The table covers 17 crystals that contain scandium. Their elastic constant C13, Poisson's ratio and bulk modulus were obtained from calculations with SevenNet-l3i5 in SevenNet. Unlike the other columns, the mean atomic mass does not come from the calculations but from the formula.

```
crystal,C13 (GPa),mean atomic mass (u),Poisson's ratio,bulk modulus (GPa)
ScAlSb2 (P4/mmm),24,78.86,0.3609,53.4
Sr2Sc2As2C (P-6m2),34,61.00,0.3493,62.0
ScAlSiO (R-3m),70,29.01,0.3474,84.2
Sc4S3O3 (R32),65,32.40,0.3370,101.2
La3ScO6 (R3),71,55.77,0.3223,110.0
Sc2CdSnO6 (P-6m2),93,41.70,0.3941,126.1
CuScO2 (R-3m),97,35.12,0.3618,129.8
ScHfTiCuO6 (R3),84,43.09,0.3387,139.4
Sr2ScNbO6 (P4/mmm),71,40.91,0.2715,145.7
Mg2ScGa3O8 (R-3m),89,30.77,0.3093,151.9
CaSc2TiO6 (R3),93,27.39,0.3112,154.9
Sc2ZnGeN4 (P-6m2),121,35.49,0.3889,157.9
YSc2N3 (I4/mmm),94,36.81,0.2133,172.5
Y2Sc2AlN5 (R3m),98,36.47,0.2734,178.8
Sc2InN3 (P-3m1),100,41.13,0.2677,179.7
Sc4GaN5 (I4/mmm),130,31.96,0.2378,198.5
ScAlN2 (P4/mmm),150,24.99,0.2368,218.4
```

In the table, YSc2N3 has the lowest Poisson's ratio, 0.2133, and Sc2CdSnO6 the highest, 0.3941. Poisson's ratio and bulk modulus mostly move in opposite directions in this set. Sc2ZnGeN4 has a higher Poisson's ratio than La3ScO6, 0.3889 against 0.3223, but a higher bulk modulus, 157.9 GPa against 110.0 GPa. This runs against the trend. ScAlSb2 and CuScO2 have nearly the same Poisson's ratio (0.3609 and 0.3618) but clearly different bulk moduli (53.4 GPa and 129.8 GPa).